None of the numbers below were measured. The formation energy, density and mean nearest-neighbour distance of these 9 crystals that contain gallium were calculated with PBE in Quantum ESPRESSO.

| crystal | structure | formation energy (eV/atom) | density (g/cm³) | mean nearest-neighbour distance (Å) |
|---|---|---|---|---|
| Ga2InBi3 | I-4m2 | 0.0166 | 6.85 | 2.83 |
| GaSi3 | Fm-3m | 0.4671 | 4.08 | 2.73 |
| Ga3SbAsP | P3m1 | −0.2552 | 4.88 | 2.47 |
| GaPSe4 | I-4 | −0.2868 | 4.13 | 2.28 |
| LuAlGaN3 | Imm2 | −0.9318 | 8.17 | 2.09 |
| Sc3GaIn2N6 | P31m | −0.8683 | 4.96 | 2.07 |
| AlGa4P2N3 | Cm | −0.3692 | 4.60 | 2.05 |
| AlGa2SbN4 | P-4m2 | −0.2011 | 5.47 | 2.00 |
| Ga2O3 | C2/m | −1.8219 | 5.68 | 1.89 |

- Look down the table and a trend appears: crystals whose formation energy is higher usually have a mean nearest-neighbour distance that is larger.
- AlGa2SbN4 and LuAlGaN3 go against this trend. AlGa2SbN4 has the higher formation energy (−0.2011 eV/atom against −0.9318 eV/atom), yet its mean nearest-neighbour distance is smaller, at 2.00 Å against 2.09 Å.
- No crystal in the table exceeds the mean nearest-neighbour distance of Ga2InBi3, at 2.83 Å, and none falls below that of Ga2O3, at 1.89 Å.

Measured volumes are usually slightly smaller than those from PBE, so the densities from PBE are usually slightly too low.